The table lists the maximum atomic spin moment and Fermi velocity of 14 crystals that contain ruthenium, calculated with PBE in VASP 6.6.1.

| crystal | structure | max. spin moment of an atom (μB) | mean Fermi velocity (×10⁵ m/s) |
|---|---|---|---|
| CrRu2Si | Heusler | 2.13 | 1.3 |
| TiAlRu | I4mm | 0.49 | 1.9 |
| CoCuRu | Imm2 | 1.03 | 2.3 |
| Cu2Ru | antifluorite | 1.43 | 2.4 |
| MnCoRu2 | Imm2 | 2.80 | 2.6 |
| CoNi2Ru | Cmmm | 1.81 | 2.6 |
| Co3Ru | Cmmm | 1.70 | 2.6 |
| AlCoRu | I4mm | 1.43 | 3.0 |
| Co2CuRu | P-6m2 | 1.27 | 3.2 |
| CoCuRu2 | P-6m2 | 1.23 | 3.7 |
| Ta2FeRu | P4/mmm | 1.55 | 3.7 |
| CoIrRu | Imm2 | 0.93 | 3.8 |
| MnRu3 | Pmmm | 2.02 | 3.9 |
| CuHg2Ru | P4/mmm | 1.08 | 4.0 |

No clear trend connects the Fermi velocity with the maximum atomic spin moment here. CuHg2Ru has the highest Fermi velocity, at 4.0 ×10⁵ m/s. CrRu2Si has the lowest, at 1.3 ×10⁵ m/s.